For 7 crystals that contain strontium, the table gives the Debye temperature, formation energy and Poisson's ratio as calculated with SevenNet-l3i5 in SevenNet. The mean atomic mass follows from the formula alone and was not calculated.

```
crystal      structure  elastic Debye temperature (K)  mean atomic mass (u)  formation energy (eV/atom)  Poisson's ratio
SrZnPt            Ima2                         166.88                116.03                     -0.5917             0.37
SrAl2GaAs         P3m1                         223.15                 57.25                     -0.4446             0.37
SrBi2O6          P-31m                         280.97                 66.84                     -1.3692             0.30
SrIr2PbO6       Pmn2_1                         328.85                 77.53                     -1.1643             0.36
SrCaHf2O4F4         Pm                         394.04                 52.06                     -3.5776             0.31
Ba2SrNb3O9      P4/mmm                         478.65                 52.33                     -2.7639             0.31
Sr2SiGeO6       P4/mmm                         670.73                 37.19                     -2.4398             0.24
```

A higher Poisson's ratio tends to go with a lower Debye temperature. SrCaHf2O4F4 goes against this: its Poisson's ratio is higher than that of SrBi2O6 (0.31 against 0.30), yet its Debye temperature is higher (394.04 K against 280.97 K).

Some of these crystals exist only on paper, and calculations like these cannot tell whether all of them can be made.